The table below lists the minimum direct gap, volume per atom and formation energy of 10 crystals of space group Pmn2_1, calculated with PBE in VASP. The mean atomic mass listed in the table follows from the formula of each crystal and does not depend on the calculations.

| crystal | minimum direct gap (eV) | volume per atom (Å³) | mean atomic mass (u) | formation energy (eV/atom) |
|---|---|---|---|---|
| MgZnTe2 | 1.6 | 32.0 | 86.2 | -0.65 |
| Cs2InAuCl6 | 0.9 | 33.5 | 79.0 | -1.26 |
| TaNbS5 | 0.9 | 32.3 | 62.0 | -0.70 |
| Si3Sn | 0.2 | 23.8 | 50.7 | 0.11 |
| TaNbO5 | 2.9 | 14.2 | 50.6 | -2.78 |
| NbVS5 | 0.7 | 30.5 | 43.4 | -0.60 |
| CsClO3 | 5.3 | 21.3 | 43.3 | -0.76 |
| FePCl | 0.7 | 15.5 | 40.8 | -0.36 |
| GaHO2 | 3.0 | 8.2 | 25.7 | -1.53 |
| Li2MgSiS4 | 3.4 | 20.5 | 24.3 | -1.18 |

- We can see a general tendency here: where the formation energy is higher, the minimum direct gap is mostly smaller.
- The tendency does not hold for CsClO3 and TaNbO5. With a higher formation energy (-0.76 eV/atom against -2.78 eV/atom), CsClO3 still has a larger minimum direct gap (5.3 eV against 2.9 eV).
- Among the crystals, 3 contain oxygen. Their formation energy averages -1.69 eV/atom, and that of the others averages -0.66 eV/atom.
- The formation energy is highest for Si3Sn, where it reaches 0.11 eV/atom, and lowest for TaNbO5, where it comes to -2.78 eV/atom.